## Films with (110) faces: ionisation energy, mean nearest-neighbour distance, electron affinity and minimum direct gap

For 13 films with (110) faces, the ionisation energy, mean nearest-neighbour distance, electron affinity and minimum direct gap were calculated with PBEsol in GPAW and are given in the table.

```json
[
  {"crystal": "Li2S(110)", "crystal structure": "antifluorite", "film": "10.1 Å", "ionisation energy (eV)": 5.4, "mean nearest-neighbour distance (Å)": 2.419, "electron affinity (eV)": 2.0, "minimum direct gap (eV)": 3.35},
  {"crystal": "CsCl(110)", "crystal structure": "rock salt", "film": "7.3 Å", "ionisation energy (eV)": 5.4, "mean nearest-neighbour distance (Å)": 3.385, "electron affinity (eV)": 1.4, "minimum direct gap (eV)": 4.01},
  {"crystal": "SrF2(110)", "crystal structure": "fluorite", "film": "14.3 Å", "ionisation energy (eV)": 6.5, "mean nearest-neighbour distance (Å)": 2.454, "electron affinity (eV)": 0.9, "minimum direct gap (eV)": 5.64},
  {"crystal": "AlN(110)", "crystal structure": "zinc blende", "film": "15.5 Å", "ionisation energy (eV)": 5.7, "mean nearest-neighbour distance (Å)": 1.872, "electron affinity (eV)": 3.0, "minimum direct gap (eV)": 2.82},
  {"crystal": "CdTe(110)", "crystal structure": "zinc blende", "film": "7.0 Å", "ionisation energy (eV)": 5.2, "mean nearest-neighbour distance (Å)": 2.761, "electron affinity (eV)": 3.7, "minimum direct gap (eV)": 1.52},
  {"crystal": "InP(110)", "crystal structure": "zinc blende", "film": "12.5 Å", "ionisation energy (eV)": 5.2, "mean nearest-neighbour distance (Å)": 2.523, "electron affinity (eV)": 4.1, "minimum direct gap (eV)": 1.07},
  {"crystal": "ScCoTe(110)", "crystal structure": "half-Heusler", "film": "4.2 Å", "ionisation energy (eV)": 3.5, "mean nearest-neighbour distance (Å)": 2.337, "electron affinity (eV)": 3.3, "minimum direct gap (eV)": 0.21},
  {"crystal": "ZnSe(110)", "crystal structure": "–", "film": "10 Å, Se at the surface", "ionisation energy (eV)": 5.7, "mean nearest-neighbour distance (Å)": 2.402, "electron affinity (eV)": 3.9, "minimum direct gap (eV)": 1.79},
  {"crystal": "CuI(110)", "crystal structure": "zinc blende", "film": "8.4 Å", "ionisation energy (eV)": 4.7, "mean nearest-neighbour distance (Å)": 2.530, "electron affinity (eV)": 3.0, "minimum direct gap (eV)": 1.68},
  {"crystal": "CdSe(110)", "crystal structure": "rock salt", "film": "4.0 Å", "ionisation energy (eV)": 5.2, "mean nearest-neighbour distance (Å)": 2.585, "electron affinity (eV)": 4.3, "minimum direct gap (eV)": 0.82},
  {"crystal": "BaTe(110)", "crystal structure": "rock salt", "film": "19.7 Å", "ionisation energy (eV)": 4.0, "mean nearest-neighbour distance (Å)": 3.414, "electron affinity (eV)": 2.8, "minimum direct gap (eV)": 1.23},
  {"crystal": "NaCl(110)", "crystal structure": "rock salt", "film": "11.9 Å", "ionisation energy (eV)": 6.3, "mean nearest-neighbour distance (Å)": 2.735, "electron affinity (eV)": 1.9, "minimum direct gap (eV)": 4.37},
  {"crystal": "AlAs(110)", "crystal structure": "zinc blende", "film": "10.0 Å", "ionisation energy (eV)": 5.4, "mean nearest-neighbour distance (Å)": 2.445, "electron affinity (eV)": 4.7, "minimum direct gap (eV)": 1.23}
]
```

The largest mean nearest-neighbour distance in the table belongs to BaTe(110) (3.414 Å), the smallest to AlN(110) (1.872 Å). Sorting by mean nearest-neighbour distance gives no recognisable order in electron affinity. The mean nearest-neighbour distance hardly separates SrF2(110) (2.454 Å) from AlAs(110) (2.445 Å). Their electron affinity does: 0.9 eV against 4.7 eV.